## Films with (001) faces compared by electron affinity and band gap

Each row gives the calculated electron affinity and band gap of one of 13 films with (001) faces (PBEsol, VASP). The crystal structures were relaxed beforehand with PBE.

| crystal | crystal structure | film | electron affinity (eV) | band gap (eV) |
|---|---|---|---|---|
| Mg2ZnO3(001) | Immm | 18.1 Å | 3.0 | 1.4 |
| AgCl(001) | rock salt | 5.6 Å | 4.6 | 1.3 |
| Si(001) | Cmcm | 19.1 Å, H-capped | 3.9 | 0.4 |
| MgTi2O5(001) | Cmcm | 5.1 Å | 3.4 | 2.7 |
| LaAsO3(001) | P2_1/m | 12.1 Å | 2.5 | 2.6 |
| TaNO(001) | P2_1/c | 7.7 Å | 5.0 | 1.9 |
| CaMoO4(001) | I4_1/a | 11.6 Å | 4.2 | 3.3 |
| TiO2(001) | – | 7 Å, O at the surface | 4.8 | 1.5 |
| KBr(001) | rock salt | 16.8 Å | 1.6 | 4.1 |
| NaMgAs(001) | P4/nmm | 21.6 Å | 2.1 | 0.9 |
| Na3AsS4(001) | P-42_1c | 14.4 Å | 4.2 | 1.7 |
| Ge(001) | P4_32_12 | 5.4 Å, H-capped | 3.4 | 1.7 |
| HfO2(001) | P2_1/c | 13.2 Å | 3.4 | 3.7 |

In this table, electron affinity and band gap show no clear relation. Averaged over the 3 crystals that contain magnesium, the electron affinity is 2.8 eV, against 3.8 eV for the remainder.